Computed band gap and mean nearest-neighbour distance for crystals of space group P6_3mc

Using SIESTA at the WC level, I obtained the band gap and mean nearest-neighbour distance of 15 crystals of space group P6_3mc, as listed below. The column of mean atomic mass needs no calculation, since the formula determines it. Band gaps calculated with WC are usually smaller than measured ones.

```
crystal,band gap (eV),mean atomic mass (u),mean nearest-neighbour distance (Å)
TiSn,0.0,83.29,2.7161
AlGa2N3,2.5,34.74,1.9265
LuAuSn,0.0,163.55,2.8234
Zn3SeS2,1.7,56.54,2.3544
MgTe,2.4,75.95,2.8050
MgS,3.3,28.18,2.4653
MoSn,0.0,107.33,2.6466
NbGaC2,0.2,46.66,2.0339
ZrSiC2,0.8,35.83,1.9820
SnC,0.9,65.36,2.1973
ZrAlWC,0.0,78.51,2.3287
NbAlWC,0.0,78.93,2.2971
SiSn,0.3,73.40,2.6072
CdS,1.2,72.23,2.5350
TiSiC2,1.1,24.99,1.9412
```

Crystals with a higher mean atomic mass mostly have a smaller band gap. I note an exception in MgTe and NbGaC2: MgTe has the higher mean atomic mass (75.95 u, against 46.66 u for NbGaC2), while its band gap of 2.4 eV is larger than the 0.2 eV of NbGaC2. The same happens for CdS and ZrSiC2. Of the two, CdS has the higher mean atomic mass (72.23 u, compared with 35.83 u for ZrSiC2), and still its band gap, 1.2 eV, is larger than the 0.8 eV I get for ZrSiC2.